**Calculated maximum atomic spin moment and gap between filled and empty levels for point defects in crystals that contain phosphorus**

For 7 point defects in crystals that contain phosphorus, the table gives the maximum atomic spin moment and gap between filled and empty levels. These values come from calculations with r2SCAN, carried out in VASP 6.6.1. The geometry of each crystal comes from an earlier relaxation with PBE.

| crystal | crystal structure | defect | max. spin moment of an atom (μB) | gap between filled and empty levels (eV) |
|---|---|---|---|---|
| LiCdPO4 | C2 | Tl-doped, +1.6% biaxial strain in the (110) plane, cell of 35 atoms | 0.31 | 0.53 |
| Al2GaP3 | Cm | Al vacancy (site 4 of 4), cell of 23 atoms | 0.26 | 0.42 |
| MgSiP2 | I-42d | Si-on-P antisite, cell of 32 atoms | 0.21 | 0.80 |
| AlP | zinc blende | Al-on-P antisite, cell of 54 atoms | 0.19 | 0.00 |
| Al2AsP | P-4m2 | Al-on-As antisite, cell of 32 atoms | 0.18 | 0.36 |
| Li3PO4 | Pmn2_1 | Sn-doped, cell of 32 atoms | 0.15 | 0.00 |
| Li3PS4 | Fmm2 | Si-doped, −0.75% biaxial strain in the (110) plane, cell of 32 atoms | 0.10 | 0.00 |

If we compare the maximum atomic spin moment with the gap between filled and empty levels, we find that the two rise together for the most part. One exception is Tl-doped LiCdPO4 compared with the Si-on-P antisite in MgSiP2. Although the maximum atomic spin moment of Tl-doped LiCdPO4 is larger, at 0.31 μB against 0.21 μB, its gap between filled and empty levels of 0.53 eV is smaller than the 0.80 eV of the Si-on-P antisite in MgSiP2.